Calculated effective hole mass and effective electron mass of crystals that contain tellurium

For 15 crystals that contain tellurium, the table gives effective hole mass and effective electron mass. The values come from LDA calculations that I run in the unnamed code. Unlike the other columns, the mean atomic mass follows directly from the formula.

```
crystal,structure,mean atomic mass (u),hole mass (mₑ),electron mass (mₑ)
Be2Cd2HgTe5,R3m,108.1,0.155,0.070
LaBiTe2O,P4/nmm,123.8,0.617,0.207
Rb2TeBr3Cl3,Fmm2,71.6,1.121,0.370
MgZnCdTe3,Imm2,97.5,0.230,0.102
Mg2CdHg2Te3S2,Cm,100.9,0.448,0.073
ZnCd3Te3Se,R3m,108.0,0.137,0.053
Rb2TeBrCl5,I4mm,61.7,1.315,0.424
YBiTeO2,I4mm,91.5,0.380,0.186
Y4Te4SeS,Imm2,97.7,0.209,0.904
Mg3Hg2Te3S2,Cm,92.1,0.493,0.113
Mg3Cd5Te6Se2,R3m,97.4,0.254,0.116
Mg3Zn5Te6Se2,R3m,82.7,0.291,0.160
Zn3BeCd4Te8,Pm,104.7,0.221,0.090
MgCdHgTe3,Imm2,120.0,0.144,0.057
ZnCd3TeSe3,R3m,95.9,0.139,0.049
```

I see a tendency for the effective hole mass to be larger in crystals whose effective electron mass is larger. Against this tendency, Y4Te4SeS has a larger effective electron mass than Mg3Hg2Te3S2 (0.904 mₑ against 0.113 mₑ) and yet a smaller effective hole mass (0.209 mₑ against 0.493 mₑ). The crystals that contain cadmium (8 of them) have a mean effective hole mass of 0.216 mₑ, the others one of 0.632 mₑ.